**Values of change in volume per atom and distance to the site's neighbours calculated for point defects in crystals that contain hafnium**

Calculated values of change in volume per atom and distance to the site's neighbours for 15 point defects in crystals that contain hafnium are collected in the table. All calculations used PET-OMat-S and were run in UPET 0.3.1.

\begin{tabular}{lrrrr}
\hline
crystal & crystal structure & defect & change in volume (\%) & mean distance to neighbours (Å) \\
\hline
HfO2 & P4\_2/nmc & 12.5\% W & -1.0 & 2.1074 \\
HfCo2 & cubic Laves & Mo-doped, cell of 24 atoms & 2.2 & 2.4486 \\
HfTi3CN & Amm2 & W-doped, cell of 24 atoms & -1.9 & 2.1407 \\
ZrHf & WC type & Sc-doped, cell of 36 atoms & -0.1 & 3.1919 \\
HfAu2 & I4/mmm & V-doped, cell of 27 atoms & -1.1 & 2.9070 \\
Hf3C2N & Immm & Ta-doped, cell of 30 atoms & -0.7 & 2.2741 \\
HfSiS & P4/nmm & Ti-doped, −1\% biaxial strain in the (001) plane, cell of 24 atoms & -0.5 & 2.6846 \\
HfTiSi4 & Amm2 & 12.5\% Ga & 1.0 & 2.6853 \\
Ba4Zr2HfTiO12 & I4mm & 8.33\% N & 1.6 & 2.1663 \\
Hf3N2O3 & Cmcm & Ti-doped, cell of 32 atoms & -1.4 & 2.0476 \\
Hf3TiN4 & Pm-3m & Nb-doped, cell of 32 atoms & 0.5 & 2.3189 \\
HfTiO4 & P2\_1/m & 6.25\% F & 0.6 & 2.0341 \\
ZrHfSi2O8 & I-4m2 & 25\% B & -2.5 & 1.4958 \\
HfZn2 & cubic Laves & Mn-doped, cell of 24 atoms & -1.6 & 3.0454 \\
Zr3HfO8 & Pmm2 & 3.12\% F & -0.1 & 2.1984 \\
\hline
\end{tabular}

The distance to the site's neighbours ranges from 1.4958 Å for ZrHfSi2O8 with 25% B to 3.1919 Å for Sc-doped ZrHf. Knowing the change in volume per atom of a crystal in this set says little about its distance to the site's neighbours. A mean distance to the site's neighbours of 2.0083 Å is found for the 6 crystals that contain oxygen, compared with 2.6329 Å for all others.